## Density and mean nearest-neighbour distance of crystals of two elements

This table covers density and mean nearest-neighbour distance for 6 crystals of two elements. The numbers come from calculations. They were run in VASP 6.6.1 with PBEsol. The mean atomic mass comes straight from the chemical formula. It is not part of the calculations.

| crystal | density (g/cm³) | mean nearest-neighbour distance (Å) | mean atomic mass (u) |
|---|---|---|---|
| FePt2 (I4/mmm) | 17.70 | 2.6236 | 149 |
| ScCd2 (cubic Laves) | 7.05 | 2.9837 | 90 |
| MnCo (R-3m) | 9.39 | 2.4149 | 57 |
| Mn2Fe3 (C2/m) | 8.60 | 2.3865 | 55 |
| LiZn3 (P6_3/mmc) | 6.19 | 2.6586 | 51 |
| ScB12 (Fm-3m) | 2.89 | 1.7667 | 13 |

There is a trend here. Where the density is higher, the mean atomic mass is mostly higher as well. MnCo and ScCd2 break this trend. MnCo has the higher density of the two, 9.39 g/cm³ against 7.05 g/cm³. Yet its mean atomic mass is lower: 57 u against 90 u.

More room per atom explains why ScCd2 is less dense than MnCo. The volume per atom of ScCd2 is 21.175 Å³. That of MnCo is 10.065 Å³. This holds even though ScCd2 has the heavier atoms. Density is mean atomic mass over volume per atom. The top value of the density belongs to FePt2: 17.70 g/cm³. The bottom value belongs to ScB12: 2.89 g/cm³.